Here we look at 9 point defects in crystals that contain tantalum. Their substitution energy and density of states near the Fermi level were calculated with PBE+D3(BJ), using GPAW, and are given in the table.

| crystal | crystal structure | defect | substitution energy (eV) | DOS within 0.4 eV of the Fermi level (states/eV per atom) |
|---|---|---|---|---|
| TaPt2Se2S4 | P-3m1 | P-doped, cell of 36 atoms | 0.5 | 0.334 |
| HfTaSe4 | P-6m2 | Br-doped, cell of 24 atoms | -0.7 | 0.546 |
| TaWMo2Se8 | Pmm2 | I-doped, cell of 24 atoms | 0.8 | 0.251 |
| TaSnSe4 | P2/m | In-doped, cell of 24 atoms | 0.0 | 0.324 |
| TaBiS4 | P-6m2 | Pb-doped, cell of 24 atoms | 0.3 | 0.633 |
| TaMoS4 | P-6m2 | Cl-doped, cell of 24 atoms | 0.7 | 0.439 |
| TaBiSe4 | P-6m2 | Mg-doped, −1.5% biaxial strain in the (0001) plane, cell of 24 atoms | -1.6 | 0.652 |
| TaS2 | CdI2 type | Br-doped, cell of 27 atoms | -0.1 | 0.342 |
| TaNbSe2S2 | P3m1 | Cl-doped, cell of 24 atoms | -0.4 | 0.570 |

Of all the crystals in the table, I-doped TaWMo2Se8 has the highest substitution energy (0.8 eV) and Mg-doped TaBiSe4 the lowest (-1.6 eV). Crystals with a higher density of states near the Fermi level mostly have a lower substitution energy. Cl-doped TaMoS4 and In-doped TaSnSe4 depart from this pattern. The density of states near the Fermi level is higher for Cl-doped TaMoS4 (0.439 states/eV per atom) than for In-doped TaSnSe4 (0.324 states/eV per atom), yet the substitution energy of Cl-doped TaMoS4, at 0.7 eV, is higher than the 0.0 eV found for In-doped TaSnSe4. Every defect is neutral, and the energies count atoms as coming from or going to the pure elements.